Listed below are 13 copper interstitials and their maximum shift of a host atom and defect formation energy, each computed in VASP with PBEsol.

| crystal | crystal structure | defect | max. shift of a host atom (Å) | defect formation energy (eV) |
|---|---|---|---|---|
| Si9Ge | R3m | Cu interstitial, cell of 31 atoms | 0.1 | 1.319 |
| Si5Ge2 | Imm2 | Cu interstitial, cell of 29 atoms | 0.1 | 1.149 |
| Ga7SbAs2P4 | Cm | Cu interstitial, cell of 29 atoms | 0.1 | 1.846 |
| LuZnCuAs2 | P3m1 | Cu interstitial, cell of 31 atoms | 0.2 | 1.254 |
| Cd5Te4S | R3m | Cu interstitial, cell of 31 atoms | 0.2 | 1.507 |
| PtS | P4_2/mmc | Cu interstitial, −1% biaxial strain in the (001) plane, cell of 33 atoms | 0.2 | 1.486 |
| AlIn5N6 | R3 | Cu interstitial, cell of 25 atoms | 0.2 | 3.044 |
| Pb5SeS4 | R-3m | Cu interstitial, cell of 31 atoms | 0.3 | 1.245 |
| PbS | rock salt | Cu interstitial, cell of 33 atoms | 0.3 | 1.127 |
| Cu | fcc | Cu interstitial, cell of 28 atoms | 0.3 | 5.034 |
| NaYS2 | R-3m | Cu interstitial, cell of 29 atoms | 0.4 | 1.845 |
| WSiC2 | P3m1 | Cu interstitial, cell of 37 atoms | 1.1 | 3.605 |
| Al5AsP2N2 | R3m | Cu interstitial, cell of 31 atoms | 1.3 | 0.919 |

Of the crystals listed, the Cu interstitial in Cu has the highest defect formation energy, 5.034 eV, and the Cu interstitial in Al5AsP2N2 has the lowest defect formation energy, 0.919 eV. For the crystals listed here, the defect formation energy and the maximum shift of a host atom appear to be unrelated.

The defects are neutral, and their energies refer to atoms exchanged with the pure elements.